Results for crystals that contain indium: effective electron mass and minimum direct gap

Scope: 8 crystals that contain indium. Quantities: effective electron mass and minimum direct gap. Method: vdW-DF-C09, run in SIESTA. Structures: relaxed in advance with PBEsol, not with the method used for these values. Unlike the other columns, the mean atomic mass is fixed by the formula alone.

| crystal | structure | electron mass (mₑ) | minimum direct gap (eV) | mean atomic mass (u) |
|---|---|---|---|---|
| La2ScInO6 | P2_1/c | 0.834 | 4.31 | 53 |
| Na2ScInF6 | Fm-3m | 0.800 | 2.58 | 32 |
| Sc3In2N5 | R-3m | 0.369 | 1.20 | 43 |
| ScAlInN3 | Cm | 0.300 | 2.16 | 38 |
| ScInAg2F6 | Fm-3m | 0.229 | 0.41 | 49 |
| GaInO3 | Cm | 0.188 | 1.47 | 47 |
| Al2GaIn3N6 | P3m1 | 0.114 | 0.67 | 46 |
| AlIn3As2P2 | Cm | 0.057 | 0.69 | 73 |

Sorting by minimum direct gap shows a tendency: a larger minimum direct gap is usually paired with a larger effective electron mass. The tendency does not hold for AlIn3As2P2 and ScInAg2F6. Although AlIn3As2P2 has the larger minimum direct gap, 0.69 eV against 0.41 eV, its effective electron mass of 0.057 mₑ is smaller than the 0.229 mₑ of ScInAg2F6. La2ScInO6 has the largest effective electron mass in the table, 0.834 mₑ, and AlIn3As2P2 the smallest, 0.057 mₑ. Averaged over the 5 crystals that contain scandium, the effective electron mass is 0.506 mₑ. Over the remaining crystals it is 0.120 mₑ.